Calculated mean nearest-neighbour distance and band gap of crystals of space group R3m that contain sulfur

The table lists the mean nearest-neighbour distance and band gap of 6 crystals of space group R3m that contain sulfur. All values were calculated with MS2 in VASP 6.6.1.

```json
[
  {"crystal": "KNbS3", "mean nearest-neighbour distance (Å)": 2.512, "band gap (eV)": 0.617},
  {"crystal": "K4TaNb3S12", "mean nearest-neighbour distance (Å)": 2.509, "band gap (eV)": 0.637},
  {"crystal": "K4Ta3NbS12", "mean nearest-neighbour distance (Å)": 2.503, "band gap (eV)": 0.723},
  {"crystal": "KTaS3", "mean nearest-neighbour distance (Å)": 2.500, "band gap (eV)": 0.785},
  {"crystal": "ZnS", "mean nearest-neighbour distance (Å)": 2.329, "band gap (eV)": 2.587},
  {"crystal": "ZnBeS2", "mean nearest-neighbour distance (Å)": 2.154, "band gap (eV)": 3.190}
]
```

The order by the band gap is the exact reverse of the order by the mean nearest-neighbour distance.